**Computed change in volume per atom and distance to the site's neighbours of point defects in crystals that contain silicon**

For 16 point defects in crystals that contain silicon, the table gives change in volume per atom and distance to the site's neighbours. The values come from PBEsol calculations run in the unnamed plane-wave code.

| crystal | crystal structure | defect | change in volume (%) | mean distance to neighbours (Å) |
|---|---|---|---|---|
| TiMo3Si2C2 | P3m1 | 16.7% Fe | -2.9 | 1.8895 |
| SiS2 | I-42d | Ga-doped, cell of 24 atoms | -0.6 | 2.2761 |
| SrSiO3 | cubic perovskite | Ag-doped, cell of 40 atoms | -0.5 | 2.5945 |
| Ni4Pt4Si5Ge3 | Pm | Fe-doped, cell of 32 atoms | -0.3 | 2.5436 |
| Si9Sn | R3m | Sb-doped, cell of 40 atoms | -0.1 | 2.5570 |
| RuSi | P2_12_12_1 | Al-doped, +1.5% biaxial strain in the (001) plane, cell of 32 atoms | 0.1 | 2.7208 |
| Si9Ge5 | R3m | Al-doped, cell of 42 atoms | 0.2 | 2.4364 |
| SiGe6Sn5 | P31m | As-doped, cell of 36 atoms | 0.4 | 2.6603 |
| V3Si | P4_2/mmc | 4.17% Ta, +1.5% biaxial strain in the (001) plane | 0.8 | 2.7530 |
| PtSi | Pnma | 6.25% Zr | 1.3 | 2.7495 |
| Cu2HgSiTe4 | I-42m | Ag-doped, cell of 32 atoms | 1.5 | 2.7014 |
| Si11Ge3 | Cm | Sn-doped, cell of 28 atoms | 1.6 | 2.5508 |
| W3MoSi8 | P2/m | 6.25% In | 2.7 | 2.7019 |
| Si5Ge3 | R3m | 20% As | 2.9 | 2.4346 |
| Si7C | Pmm2 | Al-doped, cell of 32 atoms | 4.4 | 2.4340 |
| Ni8Si7Ge | Cm | 12.5% Ag | 4.7 | 2.5880 |

No clear trend links change in volume per atom to distance to the site's neighbours in this set. The largest distance to the site's neighbours in the table belongs to V3Si with 4.17% Ta, at 2.7530 Å, and the smallest to TiMo3Si2C2 with 16.7% Fe, at 1.8895 Å.